We calculated the distance to the site's neighbours, change in volume per atom and maximum atomic spin moment of 8 point defects in crystals that contain indium with HISS, using the unnamed plane-wave code, and the results are given below.

| crystal | crystal structure | defect | mean distance to neighbours (Å) | change in volume (%) | max. spin moment of an atom (μB) |
|---|---|---|---|---|---|
| InAgSe2 | I-42d | As-doped, cell of 40 atoms | 2.6181 | 0.00 | 0.4 |
| InAs | zinc blende | 6.25% Nb | 2.5836 | −0.19 | 1.4 |
| In2S3 | R-3c | Fe-doped, cell of 40 atoms | 2.4999 | −1.08 | 4.1 |
| CuInS2 | I-42d | W-doped, cell of 40 atoms | 2.3319 | −0.91 | 0.6 |
| Mg2InSbN4 | Pmn2_1 | Ag-doped, cell of 64 atoms | 2.2411 | 0.75 | 0.4 |
| In2O3 | R-3c | 25% Li | 2.2318 | 1.22 | 0.7 |
| In2Si2O7 | C2/m | As-doped, cell of 44 atoms | 2.2002 | 3.63 | 0.4 |
| InGaZnO4 | R3m | Ag-doped, cell of 28 atoms | 2.1696 | −0.30 | 0.9 |

Crystals with a larger maximum atomic spin moment mostly had a smaller change in volume per atom. InAs with 6.25% Nb and W-doped CuInS2 went against this. InAs with 6.25% Nb had the larger maximum atomic spin moment, 1.4 μB against 0.6 μB, but its change in volume per atom, −0.19 %, was larger than the −0.91 % of W-doped CuInS2. In2O3 with 25% Li and As-doped InAgSe2 likewise departed from the tendency. With 0.7 μB, In2O3 with 25% Li had a larger maximum atomic spin moment than As-doped InAgSe2, which had 0.4 μB, but the change in volume per atom of In2O3 with 25% Li (1.22 %) was larger than that of As-doped InAgSe2 (0.00 %).